Films with (010) faces compared by work function and mean nearest-neighbour distance

Here we have 11 films with (010) faces, and for each one the work function and mean nearest-neighbour distance were calculated with PBEsol, using the unnamed plane-wave code.

| crystal | crystal structure | film | work function (eV) | mean nearest-neighbour distance (Å) |
|---|---|---|---|---|
| NiSb2(010) | Pnnm | 6.3 Å | 4.4 | 2.48 |
| CoPtSi2(010) | Pmc2_1 | 17.7 Å | 4.8 | 2.28 |
| TiIrO4(010) | Cmmm | 12.9 Å | 5.8 | 1.93 |
| CoNi2IrSi4(010) | – | 12 Å, Ir at the surface | 4.7 | 2.27 |
| Y2Sc4Pt9Si6(010) | – | 13 Å, Y at the surface | 3.2 | 2.52 |
| Al5Cu4Ag(010) | Cm | 4.1 Å | 4.6 | 2.50 |
| La3Pb7(010) | Cmmm | 13.0 Å | 3.3 | 3.33 |
| FeCoCu(010) | – | 8 Å, Cu at the surface | 4.8 | 2.38 |
| FeNiB(010) | Ima2 | 10.0 Å | 4.1 | 2.04 |
| CuAuSn8(010) | C222 | 17.4 Å | 4.1 | 2.74 |
| Fe2CoNi3B6(010) | – | 9 Å, Co at the surface | 5.2 | 1.92 |

On the whole, the larger the mean nearest-neighbour distance, the smaller the work function, as a rule rather than without fail. The tendency does not hold for every pair. FeCoCu(010) has the larger mean nearest-neighbour distance (2.38 Å against 2.04 Å for FeNiB(010)), yet its work function of 4.8 eV is larger than that of FeNiB(010), at 4.1 eV. If you run down the column, La3Pb7(010) has the largest mean nearest-neighbour distance at 3.33 Å, and Fe2CoNi3B6(010) has the smallest at 1.92 Å.